The distance to the site's neighbours, change in volume per atom and maximum gap near the Fermi level of point defects in crystals that contain carbon from calculation

Using tblite, I obtained the distance to the site's neighbours, change in volume per atom and maximum gap near the Fermi level of 8 point defects in crystals that contain carbon at the GFN1-xTB level. These calculated values are listed in the table.

| crystal | crystal structure | defect | mean distance to neighbours (Å) | change in volume (%) | max. gap near the Fermi level (eV) |
|---|---|---|---|---|---|
| Si4SnC5 | P3m1 | 6.67% N | 1.938 | -0.5 | 1.792 |
| Si7SnC8 | F-43m | 3.12% As | 2.267 | 1.9 | 1.696 |
| C | diamond | P-doped, cell of 32 atoms | 1.739 | 5.5 | 5.790 |
| Si5SnC6 | R3 | Sb-doped, cell of 48 atoms | 2.275 | 1.0 | 2.049 |
| GeC | P3m1 | N-doped, cell of 30 atoms | 2.092 | 1.7 | 1.973 |
| Si2C3 | I-4m2 | F-doped, cell of 50 atoms | 2.163 | 0.3 | 1.715 |
| SiC | Imm2 | 25% N, −3% biaxial strain in the (110) plane | 1.884 | 0.1 | 1.347 |
| SiC5 | P3m1 | As-doped, +0.75% biaxial strain in the (0001) plane, cell of 54 atoms | 1.922 | 1.8 | 1.143 |

The maximum gap near the Fermi level and the change in volume per atom show no consistent relation across these crystals. I find the largest maximum gap near the Fermi level for P-doped C (5.790 eV) and the smallest maximum gap near the Fermi level for As-doped SiC5 (1.143 eV).